Calculated Fermi velocities of crystals of two elements

The table holds calculated Fermi velocities of 8 crystals of two elements. Method: LDA. Program: Quantum ESPRESSO 7.5. The structures used here come from a relaxation with r2SCAN. That step came first. The mean atomic mass is not a calculated result. It follows from the formula.

\begin{tabular}{lrrr}
\hline
crystal & structure & mean Fermi velocity (×10⁵ m/s) & mean atomic mass (u) \\
\hline
TiAl & P4/nmm & 2.48 & 37.4 \\
VNi3 & I4/mmm & 2.72 & 56.8 \\
Ru2P & antifluorite & 4.95 & 77.7 \\
KS & rock salt & 1.14 & 35.6 \\
CuO & zinc blende & 2.84 & 39.8 \\
Ag3Sb & Pmm2 & 9.47 & 111.3 \\
TiH2 & fluorite & 1.92 & 16.6 \\
CoRu & CsCl type & 2.75 & 80.0 \\
\hline
\end{tabular}

Ag3Sb has the highest Fermi velocity in the table, 9.47 ×10⁵ m/s. The lowest Fermi velocity belongs to KS, with 1.14 ×10⁵ m/s. A higher Fermi velocity mostly goes with a higher mean atomic mass. Ru2P does not follow this. Its Fermi velocity is higher than that of CoRu, 4.95 ×10⁵ m/s against 2.75 ×10⁵ m/s. Yet its mean atomic mass is lower: 77.7 u against 80.0 u.